### Calculated mean nearest-neighbour distance and work function of single layers

Here we look at 14 single layers. For each one, the mean nearest-neighbour distance and work function were calculated with PBE, using VASP 6.6.1.

```json
[
  {"crystal": "AgF2", "mean nearest-neighbour distance (Å)": 2.100, "work function (eV)": 7.1},
  {"crystal": "CrNiBr6", "mean nearest-neighbour distance (Å)": 2.476, "work function (eV)": 6.2},
  {"crystal": "Cd2FeCoBr8", "mean nearest-neighbour distance (Å)": 2.655, "work function (eV)": 5.6},
  {"crystal": "TiW2SnSe4S4", "mean nearest-neighbour distance (Å)": 2.487, "work function (eV)": 5.6},
  {"crystal": "Ta2NiS5", "mean nearest-neighbour distance (Å)": 2.353, "work function (eV)": 5.4},
  {"crystal": "Se3Br", "mean nearest-neighbour distance (Å)": 2.335, "work function (eV)": 5.2},
  {"crystal": "NbRuS4", "mean nearest-neighbour distance (Å)": 2.395, "work function (eV)": 5.0},
  {"crystal": "FeS", "mean nearest-neighbour distance (Å)": 2.170, "work function (eV)": 4.8},
  {"crystal": "Au2Te2S", "mean nearest-neighbour distance (Å)": 2.724, "work function (eV)": 4.7},
  {"crystal": "YCBr", "mean nearest-neighbour distance (Å)": 2.184, "work function (eV)": 4.5},
  {"crystal": "FeSe", "mean nearest-neighbour distance (Å)": 2.304, "work function (eV)": 4.4},
  {"crystal": "FeTe", "mean nearest-neighbour distance (Å)": 2.568, "work function (eV)": 4.3},
  {"crystal": "ReTeSe", "mean nearest-neighbour distance (Å)": 2.591, "work function (eV)": 4.1},
  {"crystal": "YF", "mean nearest-neighbour distance (Å)": 2.380, "work function (eV)": 3.1}
]
```

If you compare the mean nearest-neighbour distance with the work function, you will not find any clear pattern here. Two crystals can share nearly the same mean nearest-neighbour distance and still differ in work function: NbRuS4 has 2.395 Å and 5.0 eV, while YF has 2.380 Å and 3.1 eV.